This table holds 13 films that contain nitrogen. Each row gives the minimum direct gap, electron affinity and ionisation energy, calculated with LDA in SIESTA. The crystal structures come from an earlier relaxation with PBEsol.

```
crystal           crystal structure                     film  minimum direct gap (eV)  electron affinity (eV)  ionisation energy (eV)
Y2ScAlN4(11-20)                 R3m                    6.5 Å                    1.476                    2.04                    3.24
NaPN2(110)                    I-42d                   10.5 Å                    3.158                    2.51                    5.37
Y2Sc3N5(100)                   C2/m                   19.0 Å                    0.355                    2.59                    2.93
MgSiN2(110)                       –  10 Å, Mg at the surface                    2.894                    2.74                    5.45
YScInN3(010)                   Imm2                    9.4 Å                    1.312                    2.85                    3.99
AlBN2(010)                       Cm                    5.4 Å                    2.325                    3.16                    5.35
Si2CN4(100)                    Aea2                   11.0 Å                    3.623                    3.25                    6.83
Sc2AlInN4(11-20)               R-3m                    4.7 Å                    0.508                    3.50                    3.93
In3AsN2(100)                   Imm2                    3.7 Å                    1.818                    3.80                    5.34
Mg2BeSi3N6(110)                   –  10 Å, Be at the surface                    2.773                    3.89                    6.54
GaAlN2(110)                  P4/mmm                    6.2 Å                    1.142                    4.33                    4.63
InAlN2(100)                  Pna2_1                   14.3 Å                    1.282                    4.44                    5.54
Si2GeN4(010)                 P2_1/m                    5.9 Å                    1.605                    4.75                    6.35
```

As a rule, a larger minimum direct gap comes with a higher ionisation energy. The rule is a tendency, not a law. An exception is In3AsN2(100) against InAlN2(100). Its minimum direct gap is larger (1.818 eV against 1.282 eV), yet its ionisation energy is lower (5.34 eV against 5.54 eV). At the top of the ionisation energy scale stands Si2CN4(100), with 6.83 eV. At the bottom stands Y2Sc3N5(100), with 2.93 eV.